Mean nearest-neighbour distance and maximum zone-centre phonon frequency without LO shift of crystals of three elements

I calculated the mean nearest-neighbour distance and maximum zone-centre phonon frequency without LO shift of 14 crystals of three elements with PBE, using VASP 6.6.1, and collected the results in the following table.

```
crystal  structure  mean nearest-neighbour distance (Å)  max. phonon at Γ, no LO shift (cm⁻¹)
TiCrH         Amm2                                 1.85                                1727.7
ZnCO3         R-3c                                 1.47                                1369.5
GePN3         Amm2                                 1.69                                1067.4
RbBrO3         R3m                                 1.97                                 758.7
GeSnO4        Pnc2                                 1.92                                 716.7
MnAs2O6      P-31m                                 1.91                                 676.9
ScAgO2        R-3m                                 2.10                                 608.0
CuRhO2    I4_1/amd                                 2.09                                 467.7
Al8AsP7       Pmm2                                 2.39                                 455.2
Mg5SeS4        R3m                                 2.47                                 395.3
YTiSi       P4/nmm                                 2.79                                 292.0
NbW2Mo3       Cmm2                                 2.74                                 248.1
ZnAl2Pd    Heusler                                 2.69                                 223.4
Pb4SeS3       R-3m                                 3.02                                 221.6
```

TiCrH came out with the highest maximum zone-centre phonon frequency without LO shift, 1727.7 cm⁻¹, and Pb4SeS3 with the lowest maximum zone-centre phonon frequency without LO shift, 221.6 cm⁻¹. I found that a larger mean nearest-neighbour distance usually went together with a lower maximum zone-centre phonon frequency without LO shift. The trend was broken by RbBrO3 and MnAs2O6: although the mean nearest-neighbour distance of RbBrO3 (1.97 Å) was larger than that of MnAs2O6 (1.91 Å), its maximum zone-centre phonon frequency without LO shift (758.7 cm⁻¹) was higher than that of MnAs2O6 (676.9 cm⁻¹).